This entry collects density, Young's modulus and transverse speed of sound of 9 crystals of two elements. We calculated everything with rVV10, using the unnamed plane-wave code.

```
crystal           density (g/cm³)  Young's modulus (GPa)  transverse speed of sound (km/s)
BP (zinc blende)            2.917                 362.63                              7.45
V2O5 (P-1)                  3.274                  73.80                              2.93
GeS (rock salt)             4.161                 110.12                              3.32
PdS2 (Pbca)                 4.771                  60.03                              2.21
GeSe (R3m)                  5.104                  55.74                              2.09
TeSe (C2)                   5.536                  37.88                              1.64
GeTe (R3m)                  5.663                  52.66                              1.94
PdSe2 (Pbca)                6.904                  45.20                              1.52
Ta2O5 (C2/m)                7.349                 154.75                              2.77
```

The Young's modulus runs from 37.88 GPa for TeSe up to 362.63 GPa for BP. On the whole, crystals with a higher Young's modulus also have a higher transverse speed of sound, though not every pair follows this. Compare PdSe2 with TeSe: Young's modulus is 45.20 GPa and 37.88 GPa, transverse speed of sound is 1.52 km/s and 1.64 km/s. So PdSe2 has the higher Young's modulus but the lower transverse speed of sound. On average, the Young's modulus is 46.27 GPa for the 3 crystals that contain selenium and 135.66 GPa for the others.